The density, mean nearest-neighbour distance and lattice parameter c of crystals with the hcp structure

Using CP2K 2026.2 with PBE+D3, the density, mean nearest-neighbour distance and lattice parameter c were calculated for 6 crystals with the hcp structure, and the results are gathered in the table.

\begin{tabular}{lrrr}
\hline
crystal & density (g/cm³) & mean nearest-neighbour distance (Å) & c (Å) \\
\hline
Mg & 1.777 & 3.17 & 5.18 \\
Sb & 6.706 & 3.14 & 4.08 \\
Zn & 7.420 & 2.59 & 5.02 \\
Cd & 8.418 & 2.97 & 5.82 \\
Lu & 10.491 & 3.34 & 5.36 \\
Au & 19.030 & 2.87 & 4.82 \\
\hline
\end{tabular}

At one end of the range sits Au, with a density of 19.030 g/cm³. At the other end is Mg, with 1.777 g/cm³. Knowing the mean nearest-neighbour distance of a crystal here tells us little about its density.